I've put the mean nearest-neighbour distance, surface energy and electron affinity of 16 films with (11-20) faces that contain oxygen into the table below. The figures come from PBE calculations run in VASP.

| crystal | crystal structure | film | mean nearest-neighbour distance (Å) | surface energy (J/m²) | electron affinity (eV) |
|---|---|---|---|---|---|
| LiO(11-20) | P6_3/mmc | 4.7 Å | 1.7297 | 0.858 | 2.5 |
| MgSiO3(11-20) | R-3 | 7.2 Å | 1.7775 | 1.293 | 3.3 |
| AlGaO3(11-20) | R3c | 4.9 Å | 1.8459 | 1.475 | 4.9 |
| AlInCu2O4(11-20) | P-3m1 | 6.2 Å | 1.8707 | 0.570 | 4.3 |
| ScAlO3(11-20) | R3c | 7.7 Å | 1.8951 | 1.414 | 2.9 |
| AlInO3(11-20) | R3c | 7.8 Å | 1.9144 | 1.164 | 4.8 |
| PbSbAsO6(11-20) | P312 | 7.8 Å | 1.9156 | 0.761 | 4.7 |
| ZnCdO2(11-20) | R3m | 3.4 Å | 1.9194 | 0.511 | 4.0 |
| LuAlO3(11-20) | R3c | 10.5 Å | 1.9273 | 1.282 | 2.6 |
| LaCuO2(11-20) | R-3m | 7.7 Å | 1.9360 | 0.665 | 1.6 |
| Al2CO(11-20) | P-6m2 | 8.7 Å | 1.9450 | 1.189 | 2.9 |
| MgZnCdO3(11-20) | P3m1 | 6.7 Å | 1.9647 | 0.804 | 4.2 |
| MgZn2CdO4(11-20) | P3m1 | 8.4 Å | 1.9785 | 0.805 | 4.5 |
| InCuO2(11-20) | R3m | 7.0 Å | 1.9788 | 0.601 | 4.6 |
| MgZrO3(11-20) | R3c | 5.3 Å | 1.9846 | 0.971 | 2.1 |
| PbSb2O6(11-20) | P-31m | 10.8 Å | 2.0337 | 0.917 | 4.9 |

Comparing electron affinity with mean nearest-neighbour distance across these crystals, I find no recognisable pattern. Split the table into the 3 crystals that contain indium and the rest, and the mean electron affinity is 4.6 eV in the first group and 3.5 eV in the second.